For 9 crystals of three elements we calculated the volume per atom, maximum atomic spin moment and formation energy with PBE in VASP 6.6.1. The values are set out in the following table. Unlike the other columns, the mean atomic mass is fixed by the formula and not calculated.

```
crystal            volume per atom (Å³)  mean atomic mass (u)  max. spin moment of an atom (μB)  formation energy (eV/atom)
HfCo3C4 (P6_3/m)                   9.82                  50.4                               0.0                       0.374
NiB3C (P2_1/c)                     7.83                  20.6                               0.0                       0.178
ZrGa8Co4 (I4/mmm)                 14.07                  68.1                               0.0                      -0.310
TiCoAs (Pnma)                     13.59                  60.6                               0.0                      -0.792
CaNiBi (Pnma)                     22.50                 102.6                               0.0                      -0.460
In4CdCo (I4/mcm)                  21.99                 105.1                               0.0                       0.071
V2RhB2 (Pnnm)                     10.18                  45.3                               0.0                      -0.661
Mn2FeSn (Ama2)                    13.78                  71.1                               1.9                       0.089
BiFeO3 (P4mm)                     13.99                  62.6                               3.9                      -1.185
```

The data suggest that the volume per atom is generally larger for crystals with a higher mean atomic mass. Compare HfCo3C4 with V2RhB2: mean atomic mass 50.4 u against 45.3 u, volume per atom 9.82 Å³ against 10.18 Å³. Here the higher mean atomic mass comes with a smaller volume per atom, contrary to the tendency. The volume per atom ranges from 7.83 Å³ for NiB3C to 22.50 Å³ for CaNiBi.